With G0W0@LDA in ABINIT, we calculate the band gaps of 16 crystals of space group P3m1 and list them below. Before these calculations, we relax the crystal structures with PBEsol. The formula gives the mean atomic mass directly, independent of the calculations.

| crystal | mean atomic mass (u) | band gap (eV) |
|---|---|---|
| Al2GaN3 | 28 | 4.4 |
| ScAlN2 | 25 | 4.2 |
| ScGaN2 | 36 | 3.2 |
| YAlGaN3 | 38 | 2.7 |
| Mg2TeS | 52 | 2.6 |
| CdZnS2 | 60 | 2.5 |
| ScInN2 | 47 | 2.3 |
| ScBiO3 | 60 | 2.3 |
| Al2AsP | 40 | 2.2 |
| ZnSiN2 | 30 | 2.0 |
| ScCuS2 | 43 | 1.8 |
| MgCd2Te3 | 105 | 1.8 |
| MgCd2Te2Se | 97 | 1.5 |
| Zn3Te2Se | 88 | 1.2 |
| BaGaSiH | 59 | 0.8 |
| HgPbSeS | 130 | 0.6 |

The band gap ranges from 0.6 eV for HgPbSeS to 4.4 eV for Al2GaN3. Where the mean atomic mass is higher, the band gap tends to be smaller. Mg2TeS and ZnSiN2 break the tendency. The mean atomic mass is higher for Mg2TeS (52 u, against 30 u), while the band gap is larger for Mg2TeS (2.6 eV, against 2.0 eV). The trend fails for CdZnS2 and ScCuS2 too. Here CdZnS2 carries the higher mean atomic mass (60 u against 43 u), while the band gap of CdZnS2, 2.5 eV, is larger than the 1.8 eV of ScCuS2. We follow one element down its group in ScAlN2 4.2 eV, ScGaN2 3.2 eV, ScInN2 2.3 eV. The band gap falls at every step. The mean band gap comes to 3.4 eV for the 4 crystals that contain aluminium, against 1.9 eV for the rest. With a mean atomic mass of 60 u for CdZnS2 and 59 u for BaGaSiH, the two are close. Their band gap is not: 2.5 eV and 0.8 eV.